Crystals of space group Pmmm compared by density and volume per atom

For 9 crystals of space group Pmmm, the table gives density and volume per atom. The values come from SevenNet-l3i5 calculations that I run in SevenNet 0.13.0. Unlike the other columns, the mean atomic mass follows directly from the formula.

```
crystal     density (g/cm³)  mean atomic mass (u)  volume per atom (Å³)
Pb2TeSe                 7.9                155.24                32.762
NiAg2Pd                10.0                 95.21                15.759
Mg2Sn2Te3S              5.3                 87.61                27.474
Ni7PdPtRu3             11.2                 84.63                12.513
Al4CuIrRu2              8.8                 70.73                13.385
Fe3Ni8Pt               10.0                 69.35                11.506
Fe2CoCu                 8.2                 58.54                11.888
MgAlCuAs2               3.9                 52.94                22.372
HfSi2PbO8               7.2                 47.49                11.005
```

Of all the crystals here, Pb2TeSe comes out with the largest volume per atom (32.762 Å³), while HfSi2PbO8 has the smallest (11.005 Å³). Crystals with a larger volume per atom mostly have a higher mean atomic mass as well, though not without exception. MgAlCuAs2 and Ni7PdPtRu3 go against this: MgAlCuAs2 has the larger volume per atom (22.372 Å³ against 12.513 Å³), yet its mean atomic mass is lower, 52.94 u against 84.63 u.